With SCAN in GPAW, the band gaps were calculated for 16 crystals that contain sodium, and the table collects the results. Structural relaxation had been carried out separately, with PBEsol. The mean atomic mass is not a result of the calculations but follows from the formula.

| crystal | band gap (eV) | mean atomic mass (u) |
|---|---|---|
| NaSnAs (P6_3mc) | 0.5 | 72 |
| Rb4KNaAu2O2 (P4/mmm) | 0.5 | 83 |
| NaSnP (P6_3mc) | 0.9 | 58 |
| Na2ScInO4 (P-3m1) | 1.7 | 34 |
| NaInSe2 (I4/mcm) | 1.8 | 74 |
| Na3SbS4 (I-43m) | 2.2 | 40 |
| Na2CaOF2 (P4/mmm) | 2.5 | 23 |
| NaAgH2F4 (C2/m) | 2.8 | 26 |
| Na3GaO3 (C2/m) | 3.0 | 27 |
| CsNaMnH6 (F-43m) | 3.4 | 24 |
| NaBiF6 (R-3) | 3.8 | 43 |
| Na2HF (P4/mmm) | 4.2 | 16 |
| RbNa3F4 (Pm-3m) | 5.4 | 29 |
| NaAsF6 (R-3) | 6.1 | 26 |
| NaF (rock salt) | 7.1 | 21 |
| NaPF6 (R-3) | 8.3 | 21 |

Averaged over the 8 crystals that contain fluorine, the band gap is 5.0 eV, against 1.8 eV for the rest. Crystals with a larger band gap tend to have a lower mean atomic mass. The tendency does not hold for RbNa3F4 and Na2CaOF2: the band gap of RbNa3F4 is larger (5.4 eV against 2.5 eV), but its mean atomic mass, 29 u, is higher than that of Na2CaOF2, 23 u.